Survey of gap between filled and empty levels and maximum atomic spin moment across point defects in crystals that contain magnesium

The 10 point defects in crystals that contain magnesium considered here were each calculated with HSE06, using VASP 6.6.1, and their gap between filled and empty levels and maximum atomic spin moment are collected in the table. Structural relaxation was carried out beforehand with a different method, PBE.

```
crystal,crystal structure,defect,gap between filled and empty levels (eV),max. spin moment of an atom (μB)
MgMnF4,Cmmm,"Mg-on-Mn antisite, cell of 24 atoms",5.2,4.7
MgZnSe2,P-4m2,25% Fe,2.6,3.6
Mg2CdO3,I-4m2,25% Cu,2.3,0.8
MgZnF4,Cmmm,"In-doped, cell of 24 atoms",0.6,0.5
Mg3ZnO4,Pm-3m,12.5% N,0.0,0.4
Mg6Te5Se,P3m1,5% Bi,0.0,0.4
Mg2ZnO3,Immm,"Zn vacancy, cell of 29 atoms",0.2,0.3
SrMgF4,Cmc2_1,"Na-doped, cell of 24 atoms",0.1,0.3
Mg2GeSnO6,R3,"Sb-doped, cell of 40 atoms",0.6,0.2
MgZn3Te4,P-43m,8.33% Ga,0.0,0.2
```

In the majority of cases, the crystals of larger gap between filled and empty levels are also those of larger maximum atomic spin moment. An exception is Sb-doped Mg2GeSnO6. Its gap between filled and empty levels (0.6 eV) is larger than that of Mg3ZnO4 with 12.5% N (0.0 eV), yet its maximum atomic spin moment, 0.2 μB, is smaller than the 0.4 μB of Mg3ZnO4 with 12.5% N.